### Worked example on crystals that contain strontium: formation energy and density

The values in the table were not taken from experiment but calculated with LDA in SIESTA: they gave the formation energy and density of 12 crystals that contain strontium.

```
crystal      structure  formation energy (eV/atom)  density (g/cm³)
SrGe2PbO6        Fm-3m                      −2.260              8.1
Sr2HfPbO6         C2/m                      −3.062              7.9
SrCaRu2O6         Amm2                      −2.290              6.4
Sr2ZrRuO6       P4/mcc                      −3.115              6.2
SrMg2Bi2         P-3m1                      −0.671              6.1
Sr2ZrSnO6         C2/m                      −3.241              6.0
Sr2TiSnO6         C2/m                      −3.173              5.9
Sr2CaBi2         P-3m1                      −0.960              5.8
Sr3Co2Br2O5     I4/mmm                      −2.343              5.7
BaSr3BiSb         Imm2                      −0.928              5.6
Sr2MgPdO4       P4/mmm                      −2.082              4.6
SrCaF4           Fd-3m                      −4.380              4.0
```

We found no clear connection between formation energy and density among these crystals.